**Films that contain phosphorus and their calculated electron affinity, ionisation energy and minimum direct gap**

The table below lists the electron affinity, ionisation energy and minimum direct gap of 9 films that contain phosphorus. All values were calculated with PBE+D3(BJ) in GPAW 26.7.0. Structural relaxation was not part of these runs. It had been done before, with PBE.

| crystal | crystal structure | film | electron affinity (eV) | ionisation energy (eV) | minimum direct gap (eV) |
|---|---|---|---|---|---|
| GaIn2P3(100) | I-4m2 | 8.2 Å | 4.0 | 5.217 | 1.247 |
| Ga3SbAsP(010) | Cm | 4.1 Å | 3.8 | 5.194 | 1.614 |
| Ga6As5P(010) | Cm | 18.2 Å | 4.1 | 4.938 | 0.851 |
| CdSnP2(11-20) | R3m | 8.5 Å | 4.5 | 5.067 | 0.567 |
| InP(110) | zinc blende | 6.3 Å | 4.5 | 5.228 | 1.135 |
| Ga2PN(11-20) | R3m | 3.6 Å | 3.4 | 5.692 | 2.517 |
| Li4CdP2(11-20) | R-3m | 6.6 Å | 3.3 | 4.196 | 1.053 |
| In2SbP(110) | – | 9 Å, P at the surface | 4.3 | 4.780 | 0.524 |
| AlInP2(11-20) | R3m | 8.1 Å | 4.0 | 5.546 | 1.751 |

No crystal here exceeds Ga2PN(11-20) in minimum direct gap, which reaches 2.517 eV, and none falls below In2SbP(110), which comes to 0.524 eV. The minimum direct gap and the ionisation energy move mostly in the same direction: a larger minimum direct gap usually goes with a higher ionisation energy.

The tendency does not hold for Ga3SbAsP(010) compared with InP(110). With 1.614 eV its minimum direct gap is larger than the 1.135 eV of InP(110), while its ionisation energy of 5.194 eV is lower than 5.228 eV. Averaged over the 4 crystals that contain gallium, the minimum direct gap is 1.557 eV, and over the remaining ones it is 1.006 eV.